## Calculated mean nearest-neighbour distance, density and formation energy for crystals of three elements

Quantum ESPRESSO 7.5 calculations with PBEsol gave the mean nearest-neighbour distance, density and formation energy of the 9 crystals of three elements set out in the table.

| crystal | mean nearest-neighbour distance (Å) | density (g/cm³) | formation energy (eV/atom) |
|---|---|---|---|
| Zr2TiNb3 (P-6m2) | 2.77 | 7.5 | 0.19 |
| CaHg2As2 (I4/mmm) | 2.71 | 7.9 | -0.30 |
| Ti2AlCu (P4/mmm) | 2.69 | 5.3 | -0.25 |
| CoRe6Mo (P-6m2) | 2.68 | 18.7 | 0.07 |
| FeCo2Pt (P-6m2) | 2.48 | 12.7 | 0.07 |
| Co3Cu2Pd (P3m1) | 2.48 | 9.8 | 0.11 |
| TaNb4P5 (C2/m) | 2.46 | 7.4 | -0.67 |
| ScAlN2 (P-3m1) | 2.13 | 4.3 | -1.66 |
| SrSeO4 (F-43m) | 1.89 | 3.7 | -1.44 |

Taken across the table, the crystals with the larger mean nearest-neighbour distance mostly show the higher formation energy too. CaHg2As2 goes against this: its mean nearest-neighbour distance is larger than that of Co3Cu2Pd (2.71 Å against 2.48 Å), yet its formation energy is lower (-0.30 eV/atom against 0.11 eV/atom). With a mean nearest-neighbour distance of 2.48 Å, Co3Cu2Pd is very near TaNb4P5 at 2.46 Å. The formation energy is another matter: 0.11 eV/atom against -0.67 eV/atom. Mean nearest-neighbour distance runs from 1.89 Å for SrSeO4 up to 2.77 Å for Zr2TiNb3.